Here are 6 films with (110) faces. For each one we give the density of states near the Fermi level and work function, calculated with r2SCAN+rVV10 in the unnamed code. The structures used here come from an earlier relaxation with PBEsol.

| crystal | crystal structure | film | DOS within 0.2 eV of the Fermi level (states/eV per atom) | work function (eV) |
|---|---|---|---|---|
| MnCo2Si(110) | Heusler | 7.9 Å | 0.468 | 4.7 |
| FeNi(110) | P4/mmm | 8.7 Å | 0.725 | 4.7 |
| FeNi2(110) | I4/mmm | 5.2 Å | 0.940 | 4.8 |
| CoNiRuGe6(110) | Imm2 | 9.8 Å | 0.590 | 4.9 |
| NiPd(110) | P4/mmm | 11.3 Å | 1.156 | 5.0 |
| Pt(110) | fcc | 20.8 Å | 1.656 | 5.3 |

Crystals with a larger work function tend to have a higher density of states near the Fermi level as well. The tendency does not always hold. For CoNiRuGe6(110) the work function is 4.9 eV, for FeNi(110) it is 4.7 eV. The density of states near the Fermi level of CoNiRuGe6(110) is 0.590 states/eV per atom, which is lower than the 0.725 states/eV per atom of FeNi(110).